This table gathers the transverse speed of sound, elastic constant C11 and Young's modulus of 10 crystals of space group I4_1md, all computed at the SevenNet-l3i5 level with SevenNet.

| crystal | transverse speed of sound (km/s) | C11 (GPa) | Young's modulus (GPa) |
|---|---|---|---|
| TaAs | 2.45 | 286.38 | 192.8 |
| LaAlGe | 2.48 | 111.36 | 89.6 |
| NbAs | 3.02 | 269.93 | 189.0 |
| HfNbO4 | 3.06 | 397.98 | 187.2 |
| GaIrO4 | 3.11 | 369.06 | 216.5 |
| TiMoN | 3.54 | 437.73 | 236.7 |
| NbP | 3.97 | 325.86 | 257.0 |
| NbN | 4.20 | 552.73 | 360.4 |
| CrFeB2 | 4.25 | 364.89 | 304.5 |
| SiCO4 | 4.99 | 313.91 | 193.1 |

The highest Young's modulus in the table belongs to NbN (360.4 GPa), the lowest to LaAlGe (89.6 GPa). There is a general tendency for the Young's modulus to be higher where the transverse speed of sound is higher. One departure from the rule concerns SiCO4 and NbP. Although SiCO4 has the higher transverse speed of sound (4.99 km/s, compared with 3.97 km/s), its Young's modulus of 193.1 GPa is lower than the 257.0 GPa of NbP.